Listed in the table are the formation energies of 12 crystals of space group I4/mmm, computed with PBEsol using the GPAW code. Do not mistake the mean atomic mass for a computed property, because it comes straight from the formula of each crystal.

| crystal | formation energy (eV/atom) | mean atomic mass (u) |
|---|---|---|
| Pb3Te2S | -0.3795 | 151 |
| Al2SeO2 | -1.8665 | 33 |
| CsAuCl3 | -1.1081 | 87 |
| AlGa2Co3 | -0.4140 | 57 |
| Na2PtH4 | -0.3752 | 35 |
| FeCo8Se4S4 | -0.4289 | 57 |
| InTl5Bi6 | 0.0437 | 199 |
| ScMn4Al8 | -0.3488 | 37 |
| Cs2AuBr4 | -1.2453 | 112 |
| CoPt2Si6 | -0.5201 | 69 |
| MnBe12 | -0.0520 | 13 |
| ZrMo2Si2 | -0.4198 | 68 |

The formation energy ranges from -1.8665 eV/atom for Al2SeO2 up to 0.0437 eV/atom for InTl5Bi6. The mean atomic mass and the formation energy seem to vary independently in this set of crystals, with no clear pattern linking them.